# Computed formation energy and volume per atom across a set of crystals of space group P3m1 that contain sulfur

Using VASP 6.6.1, the formation energy and volume per atom of the 13 crystals of space group P3m1 that contain sulfur collected in this table were computed with r2SCAN.

| crystal | formation energy (eV/atom) | volume per atom (Å³) |
|---|---|---|
| HgPb5Te3S3 | −0.330 | 38.186 |
| HgPbTeS | −0.214 | 34.959 |
| Cd6TeSe3S2 | −0.713 | 28.712 |
| Mg5HgTe3S3 | −1.057 | 28.419 |
| Zn2HgTe2S | −0.423 | 27.707 |
| CdHgSeS | −0.475 | 27.548 |
| ReWMoS9 | −0.003 | 27.004 |
| Cd5Hg3SeS7 | −0.563 | 26.142 |
| Zn2CdHgSe2S2 | −0.677 | 24.213 |
| MgCdS2 | −1.225 | 24.039 |
| Zn4TeSe2S | −0.765 | 23.346 |
| ScAgS2 | −1.434 | 20.899 |
| ScCuS2 | −1.507 | 18.151 |

In most cases, a higher formation energy goes together with a larger volume per atom. An exception is ReWMoS9: its formation energy (−0.003 eV/atom) is higher than that of Cd6TeSe3S2 (−0.713 eV/atom), yet its volume per atom, 27.004 Å³, is smaller than that of Cd6TeSe3S2 (28.712 Å³). Another exception concerns Cd5Hg3SeS7 and Mg5HgTe3S3: Cd5Hg3SeS7 has the higher formation energy of the two (−0.563 eV/atom versus −1.057 eV/atom), yet its volume per atom (26.142 Å³) is smaller than that of Mg5HgTe3S3 (28.419 Å³).